**Band gaps of crystals of space group Pm that contain arsenic**

I calculated band gaps for 12 crystals of space group Pm that contain arsenic with r2SCAN, using GPAW 26.7.0. The results are collected in the table below. The mean atomic mass is not a result of the calculations. It follows directly from the formula.

```
crystal         band gap (eV)  mean atomic mass (u)
Al2AsP                  1.707                    40
Al6SbAs2P3              0.959                    44
Al6Sb2AsP3              1.031                    48
AlIn2AsN4               0.292                    48
Al3InAs4                1.590                    62
B5Sb3As8                0.000                    64
Al5In3Sb3As2P3          0.528                    68
Ga2InAs3                0.445                    80
SiGeSn4As8              0.000                    84
In3SbAsP                0.000                    95
In4Sb2AsP               0.000                   101
Ag6AsPTe8               0.000                   111
```

- Sorting by mean atomic mass shows a tendency: the crystals with a higher mean atomic mass mostly have a smaller band gap.
- Al3InAs4 and Al6SbAs2P3 are an exception. Al3InAs4 has the higher mean atomic mass (62 u against 44 u). Yet its band gap is larger, at 1.590 eV against 0.959 eV.
- Among the entries, 6 crystals contain aluminium. Their mean band gap comes to 1.018 eV, while the remaining crystals give 0.074 eV.